Films with (100) faces: surface energy and mean nearest-neighbour distance

With PET-OMat-S in UPET, the surface energy and mean nearest-neighbour distance were calculated for 9 films with (100) faces. The table collects the results.

```
crystal       crystal structure    film  surface energy (J/m²)  mean nearest-neighbour distance (Å)
KMgSb(100)               P4/nmm  14.5 Å                  0.398                                 3.11
NaLiC2(100)                Imm2   8.1 Å                  0.248                                 1.82
CaMnBi2(100)             P4/nmm   6.8 Å                  0.519                                 2.97
BaZrS3(100)                Pnma   7.1 Å                  0.411                                 2.57
FeNi(100)                  Pmmn   5.0 Å                  2.380                                 2.40
Mg3RuC4(100)               Immm   3.4 Å                  0.962                                 1.77
HfTiB2(100)              Pmn2_1   4.7 Å                  2.776                                 2.06
Fe2Ni3(100)                C2/m   7.2 Å                  2.316                                 2.43
VMnP(100)                P4/nmm   6.9 Å                  2.095                                 2.36
```

Of all entries, HfTiB2(100) has the highest surface energy (2.776 J/m²) and NaLiC2(100) the lowest (0.248 J/m²). In this table, surface energy and mean nearest-neighbour distance show no clear relation.